## Computed density and net spin moment per atom for a set of crystals of space group Fmmm

The entries of the following table give the density and net spin moment per atom of 7 crystals of space group Fmmm, as computed with PBEsol in the unnamed plane-wave code. The column for the mean atomic mass requires no calculation, as its values are determined by the chemical formula alone.

| crystal | mean atomic mass (u) | density (g/cm³) | net moment per atom (μB) |
|---|---|---|---|
| Fe2Co3Pt3 | 109 | 14.4 | 1.48 |
| Mn2Fe3Pd7 | 85 | 10.3 | 1.57 |
| Fe2Co3Pd3 | 76 | 10.2 | 1.48 |
| Fe2Co3Ni3 | 58 | 9.1 | 1.48 |
| FeCoB | 42 | 8.2 | 0.92 |
| MnCoB | 42 | 8.1 | 0.69 |
| VZn3 | 62 | 7.5 | 0.55 |

At 1.57 μB, the net spin moment per atom of Mn2Fe3Pd7 is largest among these crystals, and at 0.55 μB, that of VZn3 is smallest. The net spin moment per atom and the density broadly rise together. Where the net spin moment per atom is larger, the density is usually higher too. Comparing Mn2Fe3Pd7 with Fe2Co3Pt3 shows a departure from the tendency: Mn2Fe3Pd7 has the larger net spin moment per atom (1.57 μB versus 1.48 μB) but the lower density (10.3 g/cm³ versus 14.4 g/cm³).